Crystals of space group R-3m: density and volume per atom

The table lists the density and volume per atom of 11 crystals of space group R-3m, as calculated with PBEsol in VASP. The mean atomic mass is not a result of the calculations but follows directly from the formula.

```
crystal,density (g/cm³),mean atomic mass (u),volume per atom (Å³)
AlP,2.29,28.98,21.019
RbKMn2O3,2.87,40.35,23.373
Al8BC5,2.88,20.48,11.810
Mg6As3P,2.91,40.16,22.878
Ca2IN,4.15,55.27,22.095
VAgP2,6.25,55.19,14.668
Y2ScInN4,6.26,49.20,13.061
Co4SiGe,7.58,56.07,12.286
Ga2HgPb2O6,7.66,77.31,16.752
Cu3AgSe2,7.76,76.08,16.283
Lu2BiP,10.16,147.47,24.102
```

Among the crystals listed, Lu2BiP has the largest volume per atom, at 24.102 Å³, and Al8BC5 the smallest, at 11.810 Å³. For these crystals, the volume per atom cannot be judged from the mean atomic mass, as no clear trend is seen.

For the 4 crystals that contain phosphorus, the volume per atom averages 20.667 Å³, whereas the remaining crystals average 16.523 Å³. The mean atomic mass of Ca2IN (55.27 u) is nearly the same as that of VAgP2 (55.19 u), but the volume per atom differs clearly: 22.095 Å³ against 14.668 Å³. Some of these crystals exist only on paper, and calculations of this kind do not show whether all of them can be made.